Results for films with (100) faces: surface energy and mean nearest-neighbour distance

For 15 films with (100) faces, the surface energy and mean nearest-neighbour distance were calculated with MACE-MPA-0 using MACE 0.3.16. The results are given in the table below.

| crystal | crystal structure | film | surface energy (J/m²) | mean nearest-neighbour distance (Å) |
|---|---|---|---|---|
| YSc4N5(100) | C2/m | 18.8 Å | 2.55 | 2.180 |
| RuB2(100) | Pmmn | 7.1 Å | 2.41 | 1.866 |
| Nb2CN(100) | Imm2 | 4.5 Å | 2.29 | 2.108 |
| MoSiGe(100) | Pmn2_1 | 10.1 Å | 2.07 | 2.540 |
| Al2CoNi(100) | P2_1 | 4.6 Å | 1.88 | 2.380 |
| IrO2(100) | P4_2/mnm | 9.1 Å | 1.73 | 1.968 |
| WP2(100) | C2/m | 11.1 Å | 1.61 | 2.409 |
| Co2NiSi6(100) | Immm | 7.5 Å | 1.48 | 2.304 |
| MgSc2Ga2(100) | P4/mbm | 7.2 Å | 1.42 | 2.768 |
| Si3GeC2(100) | Imm2 | 4.9 Å | 1.32 | 1.958 |
| SnSiO4(100) | Pmn2_1 | 4.5 Å | 1.27 | 1.742 |
| MgZnO2(100) | C2/m | 6.4 Å | 0.75 | 2.124 |
| GaBP2(100) | P-4m2 | 12.3 Å | 0.70 | 2.105 |
| ZrTiO4(100) | I-4m2 | 7.8 Å | 0.54 | 1.932 |
| GeSn(100) | C2/m | 10.8 Å | 0.45 | 2.712 |

The mean nearest-neighbour distance and the surface energy did not show any consistent trend with respect to each other in this set. Although the mean nearest-neighbour distance of IrO2(100) (1.968 Å) was close to that of ZrTiO4(100) (1.932 Å), the surface energy differed markedly, at 1.73 J/m² against 0.54 J/m². Of the crystals in the table, MgSc2Ga2(100) had the largest mean nearest-neighbour distance (2.768 Å) and SnSiO4(100) the smallest mean nearest-neighbour distance (1.742 Å).